Listed here are 9 crystals that contain sulfur, each with its minimum optical phonon frequency and formation energy as calculated in SevenNet at the SevenNet-0 level.

```json
[
  {"crystal": "Sr6CSN2 (P4/mmm)", "min. optical phonon at Γ (cm⁻¹)": -146, "formation energy (eV/atom)": -0.321},
  {"crystal": "Sn6SeS5 (C2/m)", "min. optical phonon at Γ (cm⁻¹)": -117, "formation energy (eV/atom)": -0.406},
  {"crystal": "MgZnCd2S4 (Pmmm)", "min. optical phonon at Γ (cm⁻¹)": -92, "formation energy (eV/atom)": -0.700},
  {"crystal": "TaAlS4 (I4_1md)", "min. optical phonon at Γ (cm⁻¹)": -90, "formation energy (eV/atom)": -0.851},
  {"crystal": "LiBeAgS2 (I-4m2)", "min. optical phonon at Γ (cm⁻¹)": -76, "formation energy (eV/atom)": -0.562},
  {"crystal": "WS2 (Fd-3m)", "min. optical phonon at Γ (cm⁻¹)": -75, "formation energy (eV/atom)": -0.662},
  {"crystal": "MgAg2SiS4 (I-4)", "min. optical phonon at Γ (cm⁻¹)": 38, "formation energy (eV/atom)": -0.650},
  {"crystal": "Hf2Te2SeS (C2/m)", "min. optical phonon at Γ (cm⁻¹)": 39, "formation energy (eV/atom)": -1.126},
  {"crystal": "La2TeS2 (P-3m1)", "min. optical phonon at Γ (cm⁻¹)": 68, "formation energy (eV/atom)": -2.060}
]
```

Of all the crystals in the table, La2TeS2 has the highest minimum optical phonon frequency at 68 cm⁻¹, while Sr6CSN2 has the lowest at -146 cm⁻¹. The minimum optical phonon frequency and the formation energy broadly move in opposite directions here, with a higher minimum optical phonon frequency typically paired with a lower formation energy.

MgAg2SiS4 and TaAlS4 break the pattern: MgAg2SiS4 has the higher minimum optical phonon frequency of the two (38 cm⁻¹ versus -90 cm⁻¹), and still its formation energy (-0.650 eV/atom) is higher than that of TaAlS4 (-0.851 eV/atom). LiBeAgS2 and MgZnCd2S4 also go against the tendency. The minimum optical phonon frequency of LiBeAgS2 is higher at -76 cm⁻¹, compared with -92 cm⁻¹ for MgZnCd2S4, but its formation energy is higher, -0.562 eV/atom against -0.700 eV/atom.

Where the table gives a negative phonon frequency, the value is really imaginary, and this tells us that the structure as written is not stable.